## Calculated density, formation energy and lattice parameter a of crystals of space group Pm-3

We list below the density, formation energy and lattice parameter a of 11 crystals of space group Pm-3. None of these numbers is measured: all come from PBEsol calculations run in GPAW.

| crystal | density (g/cm³) | formation energy (eV/atom) | a (Å) |
|---|---|---|---|
| AlPtW6 | 17.89 | −0.06 | 4.9727 |
| Ta6SnSb | 15.20 | −0.13 | 5.2522 |
| PtMo6Si | 11.18 | −0.26 | 4.9138 |
| Nb6SnPb | 9.99 | −0.09 | 5.2758 |
| AlGaMo6 | 9.39 | −0.22 | 4.9182 |
| Nb6AlSb | 8.40 | −0.26 | 5.1880 |
| Nb6AlAs | 8.21 | −0.31 | 5.1081 |
| Ti6AgIr | 7.77 | −0.29 | 5.0065 |
| Zr6ZnPd | 7.54 | −0.24 | 5.4096 |
| Ti6CuIr | 7.46 | −0.31 | 4.9433 |
| V6GaGe | 7.03 | −0.29 | 4.7299 |

On the whole, the formation energy is higher where the density is higher, although this is a tendency and not a strict rule. PtMo6Si and AlGaMo6 go against the tendency. Although the density of PtMo6Si is higher (11.18 g/cm³ versus 9.39 g/cm³), its formation energy is lower than that of AlGaMo6 (−0.26 eV/atom versus −0.22 eV/atom).